Volume per atom and elastic constant C13 for a set of crystals that contain molybdenum

For 17 crystals that contain molybdenum, volume per atom and elastic constant C13 were computed with the unnamed code at the PBEsol level and are collected below.

```
crystal,volume per atom (Å³),C13 (GPa)
ZnMoN2 (P6_3/mmc),9.646,137.42
TaMo2N3 (P-62m),10.151,213.97
TaMoN2 (P6_3/mmc),10.229,200.92
ZrMo3N4 (P-3m1),10.278,210.02
TaMoCN (R3m),10.626,203.86
ZrMoN2 (P-3m1),10.836,186.30
TiMoN2 (R3m),11.742,250.52
HfMoSi2C4 (P3m1),12.115,134.69
Ti3Mo3P4C2 (P-3m1),13.007,153.86
TiAlMoC (P6_3mc),13.180,106.72
CuMo (R-3m),13.629,102.89
MoO3 (P6/mmm),14.871,34.27
VMo7 (P4/mmm),15.026,169.02
AlMo (R-3m),15.252,101.26
WMo3 (P4/mmm),15.417,182.02
Ti3Al2Mo (P-3m1),15.619,75.73
MoPb2 (P6_222),21.528,77.00
```

With 250.52 GPa, the elastic constant C13 of TiMoN2 is the highest in the set. At the other end, MoO3 has 34.27 GPa. Where the volume per atom is larger, the elastic constant C13 is usually lower. This does not hold for TiMoN2 and ZnMoN2: TiMoN2 has the larger volume per atom (11.742 Å³ against 9.646 Å³), but its elastic constant C13 is higher (250.52 GPa against 137.42 GPa).

Calculations of this kind do not show whether all of these crystals can be made, and some exist only on paper.